The table lists minimum optical phonon frequency and volume per atom for 8 crystals that contain antimony. I calculated every value with PBE+D3(BJ), running VASP 6.6.1.

\begin{tabular}{lrr}
\hline
crystal & min. optical phonon at Γ (cm⁻¹) & volume per atom (Å³) \\
\hline
Li2AuSb (F-43m) & 101.21 & 16.9 \\
TaSbC2 (R3m) & 70.26 & 18.1 \\
AuSbS2 (P4mm) & 58.41 & 21.5 \\
Sb2S3 (C2/m) & 39.83 & 23.8 \\
BiSb3Te2Se4 (Pm) & 37.49 & 28.5 \\
GaSb (wurtzite) & 36.46 & 28.8 \\
SnPbSbP (R3m) & 29.66 & 35.9 \\
SnPbSb2 (R3m) & 21.71 & 40.1 \\
\hline
\end{tabular}

If you sort the table by minimum optical phonon frequency, you get exactly the reverse of the order by volume per atom. Of all the crystals here, SnPbSb2 has the largest volume per atom (40.1 Å³) and Li2AuSb the smallest (16.9 Å³).